I used UPET with PET-OMat-S to calculate the elastic constant C13, Young's modulus, Poisson's ratio and elastic constant C11 of 11 crystals of space group P4/mmm that contain ruthenium. The table collects the results.

\begin{tabular}{lrrrr}
\hline
crystal & C13 (GPa) & Young's modulus (GPa) & Poisson's ratio & C11 (GPa) \\
\hline
TaRuC2 & 154.69 & 270 & 0.35 & 438.16 \\
MnAlRu6 & 187.30 & 245 & 0.32 & 321.89 \\
AlRu2Mo3 & 199.26 & 239 & 0.32 & 397.88 \\
NbRu3Si2 & 190.84 & 229 & 0.34 & 385.98 \\
Al6Co3PtRu2 & 132.88 & 227 & 0.29 & 243.57 \\
TiCuRu2 & 177.77 & 221 & 0.32 & 336.66 \\
Ca2TiRuO6 & 110.19 & 206 & 0.30 & 275.07 \\
Ti3AlRu2 & 129.76 & 183 & 0.31 & 258.23 \\
HgRu2Si & 123.02 & 178 & 0.33 & 295.20 \\
NiRuSi4 & 131.71 & 124 & 0.36 & 218.13 \\
NiRuGe2 & 139.36 & 92 & 0.41 & 230.72 \\
\hline
\end{tabular}

Of the crystals listed, NiRuGe2 has the highest Poisson's ratio (0.41) and Al6Co3PtRu2 the lowest Poisson's ratio (0.29). The Young's modulus and the Poisson's ratio do not appear to be related in any clear way here. I split the table into the 4 crystals that contain aluminium and the others. The mean Poisson's ratio is 0.31 for the first group and 0.34 for the second.